Mean nearest-neighbour distance and band gap for crystals of four elements

The table below lists the mean nearest-neighbour distance and band gap of 6 crystals of four elements, calculated with vdW-DF-cx in Quantum ESPRESSO.

| crystal | structure | mean nearest-neighbour distance (Å) | band gap (eV) |
|---|---|---|---|
| CuBiTeCl2 | Cmcm | 2.7516 | 0.961 |
| Cs2GaInSe4 | I-42m | 2.7389 | 1.840 |
| GaInTl2Se4 | I-42m | 2.6950 | 0.438 |
| CuBiSCl2 | Cmcm | 2.5456 | 0.663 |
| HfNbPC | P4/mmm | 2.4183 | 0.000 |
| HfNbCN | P4/mmm | 2.2279 | 0.000 |

- The mean nearest-neighbour distance ranges from 2.2279 Å for HfNbCN to 2.7516 Å for CuBiTeCl2.
- The band gap and the mean nearest-neighbour distance broadly rise together. Crystals with a larger band gap mostly also have a larger mean nearest-neighbour distance.
- This does not hold for Cs2GaInSe4 and CuBiTeCl2. Although the band gap of Cs2GaInSe4 is larger (1.840 eV compared with 0.961 eV), its mean nearest-neighbour distance is smaller (2.7389 Å compared with 2.7516 Å).